Point defects in crystals that contain cobalt: density of states near the Fermi level and outward shift of the neighbours

For 11 point defects in crystals that contain cobalt, I give the density of states near the Fermi level and outward shift of the neighbours below. These are calculated values, obtained with PBEsol as implemented in the unnamed plane-wave code.

| crystal | crystal structure | defect | DOS within 0.4 eV of the Fermi level (states/eV per atom) | mean outward shift of neighbours (Å) |
|---|---|---|---|---|
| La2CoCuO6 | R-3 | La-on-Co antisite, cell of 40 atoms | 0.509 | 0.30 |
| Co2PdPtSi4 | Pm | Pt-on-Co antisite (next to 2 Co, 2 Pd and 6 Si), cell of 32 atoms | 0.256 | 0.07 |
| Al2CoNi | P2_1 | Al-on-Ni antisite, cell of 32 atoms | 0.623 | 0.03 |
| Al4CoNiPt2 | Amm2 | Co-on-Al antisite (site 1 of 2), +1.5% biaxial strain in the (001) plane, cell of 32 atoms | 0.567 | −0.01 |
| Fe2CoNi4Pd | Pmmm | Ni vacancy (site 1 of 3), cell of 31 atoms | 0.844 | −0.02 |
| CoRuMo2 | P4/mmm | Ru-on-Mo antisite, cell of 32 atoms | 0.927 | −0.02 |
| CoNi3Si4 | Pm | Ni vacancy (site 1 of 3), cell of 31 atoms | 0.288 | −0.04 |
| TiCo2NiSi5 | Imm2 | Ti vacancy, cell of 35 atoms | 0.437 | −0.04 |
| Al6CoRh2Ru3 | Cmmm | Ru vacancy (site 2 of 2), cell of 35 atoms | 0.493 | −0.05 |
| LaCoSi | P4/nmm | Co-on-Si antisite, cell of 24 atoms | 0.850 | −0.05 |
| CoSbS | Pmn2_1 | S-on-Sb antisite, cell of 24 atoms | 0.338 | −0.14 |

The Ru-on-Mo antisite in CoRuMo2 has the highest density of states near the Fermi level here (0.927 states/eV per atom), while the Pt-on-Co antisite in Co2PdPtSi4 has the lowest (0.256 states/eV per atom). The outward shift of the neighbours does not follow the density of states near the Fermi level in any clear way here.